We ran G0W0@PBEsol calculations in VASP 6.6.1 for 14 crystals of four elements. The table shows the resulting minimum direct gaps. The structures used here come from an earlier relaxation with PBE, which is another method. No calculation is needed for the mean atomic mass. The formula gives it.

```
crystal             minimum direct gap (eV)  mean atomic mass (u)
CsRbGeF6 (F-43m)                       10.2                  45.0
LaY2ScO6 (P3m1)                         5.7                  45.8
ZrHfTi2O8 (I-4)                         5.1                  41.1
Ba2TiSnO6 (Fm-3m)                       4.4                  53.7
ScAl2BiO6 (R3)                          4.1                  40.4
La2YScO6 (P-3m1)                        3.5                  50.8
Ba2ScTaO6 (P4/mmm)                      2.8                  59.7
MgZn2CdO4 (Amm2)                        1.6                  41.4
ScTaPd2Si2 (R3m)                        1.6                  82.5
LaZnPO (P4/nmm)                         1.5                  62.8
Hf2NiPtSn2 (R3m)                        1.4                 141.4
Zr2Co2SbAs (R3m)                        1.4                  82.8
Zr2NiPtSn2 (R3m)                        1.3                 112.3
Ti2NiPtSn2 (R3m)                        1.2                  97.8
```

Crystals with a higher mean atomic mass tend to have a smaller minimum direct gap. Take Ba2TiSnO6 and MgZn2CdO4. The mean atomic mass of Ba2TiSnO6 is higher (53.7 u vs. 41.4 u), but its minimum direct gap is larger (4.4 eV vs. 1.6 eV). This goes against the trend.

Compare CsRbGeF6 with ScAl2BiO6 as well. The mean atomic mass is 45.0 u for CsRbGeF6 and 40.4 u for ScAl2BiO6. So CsRbGeF6 has the higher mean atomic mass. But the minimum direct gap of CsRbGeF6 (10.2 eV) is larger than that of ScAl2BiO6 (4.1 eV). This is a further exception. Group the crystals by whether they contain platinum. The 3 that do have a mean minimum direct gap of 1.3 eV. Those that do not have a mean of 3.8 eV. The minimum direct gap is largest for CsRbGeF6 (10.2 eV) and smallest for Ti2NiPtSn2 (1.2 eV).